Computed mean nearest-neighbour distance and formation energy of selected crystals of space group P3m1

Listed below are the mean nearest-neighbour distance and formation energy of 13 crystals of space group P3m1. All values were calculated at the PBE level, with Quantum ESPRESSO 7.5 used throughout.

| crystal | mean nearest-neighbour distance (Å) | formation energy (eV/atom) |
|---|---|---|
| LiAlO2 | 1.7808 | -2.465 |
| ScGaBN3 | 1.7921 | -0.600 |
| TaGaC2 | 2.0332 | 0.325 |
| TiNbVN3 | 2.1331 | -1.235 |
| La2YScO6 | 2.2902 | -3.333 |
| Al3Ga3SbP5 | 2.4093 | -0.404 |
| ScBSb2 | 2.4253 | 0.192 |
| Na2Li2Se3O | 2.4937 | -0.823 |
| MgSnP2 | 2.5078 | -0.261 |
| MgCdSe2 | 2.6235 | -0.932 |
| NaLiNbSe2 | 2.6878 | -0.688 |
| AlGa2Sb3 | 2.6894 | -0.166 |
| MgZnTe2 | 2.7154 | -0.653 |

No clear relation between the mean nearest-neighbour distance and the formation energy is apparent in this table.